# Minimum direct gap, electron affinity and surface energy of films that contain oxygen

This table gathers calculated values of the minimum direct gap, electron affinity and surface energy for 10 films that contain oxygen. All of them come from r2SCAN calculations run in the unnamed plane-wave code.

```
crystal	crystal structure	film	minimum direct gap (eV)	electron affinity (eV)	surface energy (J/m²)
Mg2ZnO3(11-20)	P-3m1	6.0 Å	1.9	3.08	2.1
ZrO2(010)	Pca2_1	10.2 Å	3.9	3.50	1.9
HfCdO3(11-20)	R3c	11.0 Å	2.8	3.76	1.4
HfGeO4(100)	Cmmm	16.5 Å	1.6	6.48	1.1
LaZnPO(100)	P4/nmm	10.0 Å	1.4	2.74	1.0
MgZnO2(110)	P4/mmm	8.5 Å	3.4	2.75	0.9
TiO2(001)	Pnma	18.0 Å	3.2	3.81	0.8
ScVO4(001)	I4_1/a	7.9 Å	2.8	5.38	0.7
Sr3SiO(001)	Pnma	14.1 Å	0.3	1.54	0.6
CO2(101)	P4_12_12	9.9 Å	5.5	4.34	-0.1
```

The minimum direct gap gives little indication of the surface energy here, since the two do not follow each other in any clear way. Among all entries, Mg2ZnO3(11-20) shows the highest surface energy and CO2(101) the lowest surface energy, with values of 2.1 J/m² and -0.1 J/m² respectively.